Table of distance to the site's neighbours, substitution energy and change in volume per atom for bromine-doped crystals

Calculated with r2SCAN+rVV10 in the unnamed code, the distance to the site's neighbours, substitution energy and change in volume per atom of 12 bromine-doped crystals are set out below.

```json
[
  {"crystal": "TaS2", "crystal structure": "R3m", "defect": "Br-doped, cell of 24 atoms", "mean distance to neighbours (Å)": 2.699, "substitution energy (eV)": -0.189, "change in volume (%)": 1.99},
  {"crystal": "Bi3Se4", "crystal structure": "R-3m", "defect": "Br-doped, cell of 28 atoms", "mean distance to neighbours (Å)": 3.179, "substitution energy (eV)": 0.296, "change in volume (%)": 0.94},
  {"crystal": "TaWSe2S2", "crystal structure": "P3m1", "defect": "Br-doped, cell of 24 atoms", "mean distance to neighbours (Å)": 2.613, "substitution energy (eV)": 0.821, "change in volume (%)": -1.31},
  {"crystal": "Pt2Sn3S10", "crystal structure": "C2/m", "defect": "Br-doped, cell of 45 atoms", "mean distance to neighbours (Å)": 2.845, "substitution energy (eV)": 0.471, "change in volume (%)": 0.87},
  {"crystal": "GeSnBi4Te8", "crystal structure": "C2/m", "defect": "Br-doped, cell of 28 atoms", "mean distance to neighbours (Å)": 3.097, "substitution energy (eV)": -0.197, "change in volume (%)": -0.07},
  {"crystal": "Mo4Te4Se3S", "crystal structure": "P3m1", "defect": "Br-doped, cell of 36 atoms", "mean distance to neighbours (Å)": 2.607, "substitution energy (eV)": 0.446, "change in volume (%)": -0.70},
  {"crystal": "Mo3TeSeS4", "crystal structure": "Cm", "defect": "Br-doped, cell of 45 atoms", "mean distance to neighbours (Å)": 2.595, "substitution energy (eV)": 1.617, "change in volume (%)": 1.02},
  {"crystal": "SrTiO3", "crystal structure": "cubic perovskite", "defect": "Br-doped, cell of 40 atoms", "mean distance to neighbours (Å)": 2.322, "substitution energy (eV)": 6.106, "change in volume (%)": 4.77},
  {"crystal": "Sn2SeS", "crystal structure": "Pmn2_1", "defect": "Br-doped, cell of 32 atoms", "mean distance to neighbours (Å)": 3.015, "substitution energy (eV)": 0.465, "change in volume (%)": 0.62},
  {"crystal": "GeAs2Te4", "crystal structure": "R-3m", "defect": "Br-doped, cell of 28 atoms", "mean distance to neighbours (Å)": 3.053, "substitution energy (eV)": -0.247, "change in volume (%)": 0.99},
  {"crystal": "Sn2Sb2Te4S", "crystal structure": "P-3m1", "defect": "Br-doped, cell of 36 atoms", "mean distance to neighbours (Å)": 3.209, "substitution energy (eV)": -0.176, "change in volume (%)": 0.78},
  {"crystal": "GeS2", "crystal structure": "P4_2/nmc", "defect": "Br-doped, cell of 24 atoms", "mean distance to neighbours (Å)": 2.567, "substitution energy (eV)": 1.072, "change in volume (%)": 3.14}
]
```

The values of substitution energy span the interval between Br-doped GeAs2Te4, with −0.247 eV, and Br-doped SrTiO3, with 6.106 eV. Where the distance to the site's neighbours is larger, the substitution energy is generally lower. Br-doped Sn2Sb2Te4S is an exception: its distance to the site's neighbours is larger than that of Br-doped GeAs2Te4 (3.209 Å against 3.053 Å), yet its substitution energy is higher (−0.176 eV against −0.247 eV). Another exception is found for Br-doped Bi3Se4 and Br-doped TaS2. Of the two, Br-doped Bi3Se4 has the larger distance to the site's neighbours, at 3.179 Å against 2.699 Å, but its substitution energy (0.296 eV) is higher than that of Br-doped TaS2 (−0.189 eV). The defects considered carry no charge, and their energies assume that atoms are exchanged with the pure elements.